# Crystals that contain iodine and their computed shear modulus, transverse speed of sound and density

Below are shear modulus, transverse speed of sound and density of 6 crystals that contain iodine. They come from PET-MAD-S 1.6 calculations run in UPET.

<table>
<tr><th>crystal</th><th>structure</th><th>shear modulus (GPa)</th><th>transverse speed of sound (km/s)</th><th>density (g/cm³)</th></tr>
<tr><td>Rb12IBr10Cl</td><td>C2/m</td><td>11.4</td><td>1.7</td><td>3.8</td></tr>
<tr><td>Cs2TiWI6</td><td>P-3m1</td><td>10.8</td><td>1.4</td><td>5.6</td></tr>
<tr><td>Cs4Pb4I9Br3</td><td>Pm</td><td>6.2</td><td>1.1</td><td>5.1</td></tr>
<tr><td>RbPbI3</td><td>Cmcm</td><td>7.1</td><td>1.2</td><td>5.0</td></tr>
<tr><td>Cd2AsI</td><td>R-3m</td><td>15.0</td><td>1.5</td><td>6.6</td></tr>
<tr><td>KLi3Tl2I3Br3</td><td>Cm</td><td>7.9</td><td>1.3</td><td>4.8</td></tr>
</table>

The transverse speed of sound ranges from 1.1 km/s for Cs4Pb4I9Br3 to 1.7 km/s for Rb12IBr10Cl. Sorting by the shear modulus roughly sorts the crystals by the transverse speed of sound as well, in the same direction. The tendency does not hold for Cd2AsI and Rb12IBr10Cl. Cd2AsI has a higher shear modulus (15.0 GPa vs. 11.4 GPa). Its transverse speed of sound is nonetheless lower (1.5 km/s vs. 1.7 km/s).